# Volume per atom and band gap of crystals that contain oxygen: calculated values

For 14 crystals that contain oxygen, the volume per atom and band gap were calculated with PBE, using VASP, and are listed below.

```
crystal                volume per atom (Å³)  band gap (eV)
ScHf2TaO8 (I-4)                       11.17          3.695
SrZrHfSnO6 (R3m)                      14.66          3.283
BaSrZr2O6 (Fm-3m)                     14.84          3.235
Sr3Hf2SnO9 (P4/mmm)                   14.08          2.752
Ta2Ge2O7 (Fd-3m)                      13.20          2.342
CaTi2PbO6 (I4mm)                      13.42          2.091
Gd2O3 (P6/mmm)                        19.82          1.649
Sr2CuTeO6 (I4/m)                      13.10          0.436
BaMn2PbO6 (P-6m2)                     13.62          0.314
Ba2TiTaO6 (P4/mmm)                    13.68          0.000
IrRuMo2O8 (Cmmm)                      11.09          0.000
BaSrCrBiO6 (F-43m)                    14.64          0.000
ZnCd5O6 (P2/m)                        13.10          0.000
CsRbK2Br2N2O16 (C222)                 18.04          0.000
```

Ordering the crystals by volume per atom gives no recognisable order in the band gap.